## Computed values of band gaps for crystals of two elements

Listed below are 9 crystals of two elements with their band gaps. The values were calculated in PySCF 2.15.1 at the PBE level. The crystal structures had been relaxed with r2SCAN+D3(BJ) before these calculations. The mean atomic mass was obtained from the formula of each crystal, not from the calculations.

| crystal | mean atomic mass (u) | band gap (eV) |
|---|---|---|
| WSe2 (P6_3/mmc) | 113.9 | 0.996 |
| HfSe2 (CdI2 type) | 112.1 | 0.611 |
| HfS2 (CdI2 type) | 80.9 | 1.148 |
| CuSe (P6_3/mmc) | 71.3 | 0.000 |
| CuSe (rock salt) | 71.3 | 0.000 |
| CuSe (P4/nmm) | 71.3 | 0.000 |
| SnS2 (CdI2 type) | 60.9 | 1.316 |
| ZrS2 (CdI2 type) | 51.8 | 0.841 |
| TiS2 (CdI2 type) | 37.3 | 0.000 |

For TiS2 0.000 eV, ZrS2 0.841 eV, HfS2 1.148 eV, where only one element moved down its group, the band gap increased step by step. Sorting the crystals by mean atomic mass did not bring the band gaps into any clear order. Splitting the table into the 3 crystals that contain copper and the rest gave mean band gaps of 0.000 eV and 0.819 eV.